Work function, mean nearest-neighbour distance and surface energy of films with (010) faces

This page collects 12 films with (010) faces together with their work function, mean nearest-neighbour distance and surface energy, which we calculated with PBE using GPAW 26.7.0.

```
crystal,crystal structure,film,work function (eV),mean nearest-neighbour distance (Å),surface energy (J/m²)
TaNbBi2(010),Imm2,3.9 Å,4.540,2.8135,0.82
HfPdSi(010),Pnma,9.7 Å,4.385,2.5492,2.25
Ca2CdPd(010),Amm2,6.2 Å,3.103,2.8890,0.63
W2Si3Ge(010),Amm2,9.2 Å,4.366,2.5437,2.06
TiGa6W(010),C2/m,5.7 Å,4.314,2.6744,1.31
ZrTiSi2(010),P2_1/m,5.6 Å,3.895,2.5073,1.80
SrGa2In2(010),Imm2,4.9 Å,3.817,2.8667,0.51
Ga(010),Cmce,3.9 Å,4.040,2.6988,0.57
Pt2TeSe2S(010),Cm,5.7 Å,5.071,2.4250,0.76
PtIrGe2(010),Pmc2_1,12.6 Å,4.731,2.4674,1.61
NiGe(010),Pmmn,8.4 Å,4.642,2.3838,1.09
PdPtSi2(010),Pmc2_1,12.2 Å,4.739,2.4234,1.86
```

The largest work function in the table belongs to Pt2TeSe2S(010) (5.071 eV), and the smallest to Ca2CdPd(010) (3.103 eV). On the whole, the mean nearest-neighbour distance runs against the work function: where the work function is larger, the mean nearest-neighbour distance tends to be smaller. One exception to this is TaNbBi2(010), which has a larger work function than ZrTiSi2(010) (4.540 eV against 3.895 eV), yet its mean nearest-neighbour distance of 2.8135 Å is larger than the 2.5073 Å of ZrTiSi2(010). Averaged over the 3 crystals that contain platinum, the work function is 4.847 eV, compared with 4.122 eV for the rest.